For 12 single layers, the band gap and mean nearest-neighbour distance have been calculated with PBEsol, using CP2K. The results are collected in the table below.

```
crystal     band gap (eV)  mean nearest-neighbour distance (Å)
NaF2                  0.0                               2.0902
Fe2SeS                0.0                               2.1678
WMoTeS3               1.4                               2.4542
TaWSe2S2              0.0                               2.4570
TaS2                  0.0                               2.4621
W4Te3S5               0.0                               2.4986
NbSeS                 0.0                               2.5077
V2TeSe3               0.0                               2.5164
TiSn2Se3S3            0.0                               2.5419
WMoTe3S               1.0                               2.5696
Ta2NiTe5              0.0                               2.6569
VWTe4                 0.0                               2.7268
```

The values of mean nearest-neighbour distance and band gap do not appear to be related in any systematic way here. WMoTeS3 and TaS2 show that a similar mean nearest-neighbour distance need not imply a similar band gap: their mean nearest-neighbour distances are 2.4542 Å and 2.4621 Å, their band gaps 1.4 eV and 0.0 eV. Of the crystals in the table, VWTe4 has the largest mean nearest-neighbour distance, at 2.7268 Å, and NaF2 the smallest, at 2.0902 Å.